**On the maximum gap near the Fermi level, distance to the site's neighbours and change in volume per atom of sulfur-doped crystals**

Calculations with VASP 6.6.1 at the r2SCAN level furnish the maximum gap near the Fermi level, distance to the site's neighbours and change in volume per atom of the 13 sulfur-doped crystals collected in the following table.

| crystal | crystal structure | defect | max. gap near the Fermi level (eV) | mean distance to neighbours (Å) | change in volume (%) |
|---|---|---|---|---|---|
| BN | wurtzite | S-doped, cell of 36 atoms | 4.58 | 1.7957 | 4.354 |
| YSc5N6 | P2/m | S-doped, cell of 24 atoms | 0.33 | 2.4496 | 3.948 |
| Sn3N4 | P31c | S-doped, cell of 28 atoms | 0.41 | 2.5019 | 3.301 |
| Y3Sc2Al2N7 | R3m | S-doped, cell of 42 atoms | 0.75 | 2.5019 | 3.035 |
| In4SbP3 | P-43m | S-doped, cell of 32 atoms | 0.22 | 2.6776 | 0.767 |
| CaCd2P2 | P-3m1 | S-doped, cell of 30 atoms | 1.13 | 2.8941 | 0.623 |
| Al2GaIn2P5 | R3m | S-doped, cell of 30 atoms | 1.09 | 2.4928 | 0.337 |
| SrBrF | P4/nmm | S-doped, cell of 24 atoms | 3.87 | 3.2074 | -0.116 |
| PbSe | rock salt | S-doped, cell of 32 atoms | 0.64 | 3.0382 | -0.596 |
| Cd2TeSe | R3m | S-doped, cell of 28 atoms | 0.61 | 2.5991 | -0.861 |
| Sb3AsSe3 | R3m | S-doped, cell of 28 atoms | 0.62 | 2.3287 | -1.321 |
| CuBr | zinc blende | S-doped, cell of 32 atoms | 1.00 | 2.1623 | -1.352 |
| Li3Bi | Fm-3m | S-doped, cell of 32 atoms | 0.78 | 2.7161 | -2.075 |

The change in volume per atom is largest for S-doped BN, with 4.354 %, and smallest for S-doped Li3Bi, with -2.075 %. Within this table, the distance to the site's neighbours and the change in volume per atom show no clear relation to one another. Averaged over the 4 crystals that contain nitrogen, the change in volume per atom is 3.659 %, compared with -0.510 % for the others. Consider S-doped In4SbP3 and S-doped Li3Bi. Their distances to the site's neighbours are nearly equal, 2.6776 Å against 2.7161 Å, whereas their changes in volume per atom, 0.767 % against -2.075 %, are not.